### Change in volume per atom and distance to the site's neighbours of aluminium-doped crystals: calculated values

This table holds calculated change in volume per atom and distance to the site's neighbours for 9 aluminium-doped crystals. The calculations used PBEsol and were run in VASP 6.6.1.

| crystal | crystal structure | defect | change in volume (%) | mean distance to neighbours (Å) |
|---|---|---|---|---|
| ZnO | P4_2/mnm | Al-doped, cell of 32 atoms | -0.17 | 1.8010 |
| MgZn5O6 | C222 | Al-doped, cell of 24 atoms | -0.13 | 1.8052 |
| ZnSiH2O4 | Pm | Al-doped, cell of 32 atoms | 0.72 | 1.9217 |
| SiC | Cm | Al-doped, cell of 24 atoms | 1.02 | 1.9523 |
| WSiC2 | P3m1 | Al-doped, cell of 32 atoms | 1.16 | 1.9833 |
| Si3Ge3N8 | R-3m | Al-doped, cell of 28 atoms | 1.15 | 1.9901 |
| BaZrO3 | cubic perovskite | Al-doped, cell of 40 atoms | -2.09 | 2.0115 |
| ZnHgSeS | Pmm2 | Al-doped, cell of 32 atoms | -0.37 | 2.3662 |
| Fe2CoNi | Pmm2 | Al-doped, cell of 24 atoms | 0.31 | 2.5126 |

I see no clear connection between the change in volume per atom and the distance to the site's neighbours of these crystals.